The volume per atom and effective electron mass shown for these 12 crystals of space group P3m1 come from PBE calculations run in SIESTA 5.4.2. No calculation is needed for the mean atomic mass, which the formula fixes.

| crystal | volume per atom (Å³) | mean atomic mass (u) | electron mass (mₑ) |
|---|---|---|---|
| YGa2B3N6 | 9.7 | 29 | 1.97 |
| MgZn5Sn2Te8 | 34.4 | 101 | 0.68 |
| La2YAlO6 | 14.2 | 49 | 0.60 |
| Ga2InB3N6 | 9.5 | 31 | 0.43 |
| Al2InP3 | 22.9 | 44 | 0.35 |
| ScAlN2 | 12.6 | 25 | 0.30 |
| YScAlN3 | 11.6 | 34 | 0.29 |
| Mg5Cd3S8 | 24.4 | 45 | 0.24 |
| MgZn2O3 | 12.4 | 34 | 0.22 |
| MgZnCdO3 | 13.9 | 42 | 0.19 |
| ZnHgS2 | 23.9 | 83 | 0.08 |
| ZnCd3Se4 | 27.9 | 90 | 0.07 |

- The volume per atom and the mean atomic mass mostly rise together across the table.
- ScAlN2 has a larger volume per atom than Ga2InB3N6 (12.6 Å³ against 9.5 Å³). Its mean atomic mass, at 25 u, is nevertheless lower than the 31 u of Ga2InB3N6.
- The volume per atom ranges from 9.5 Å³ for Ga2InB3N6 to 34.4 Å³ for MgZn5Sn2Te8.
- For the 4 crystals that contain nitrogen, the mean volume per atom comes to 10.8 Å³. For the others it comes to 21.8 Å³.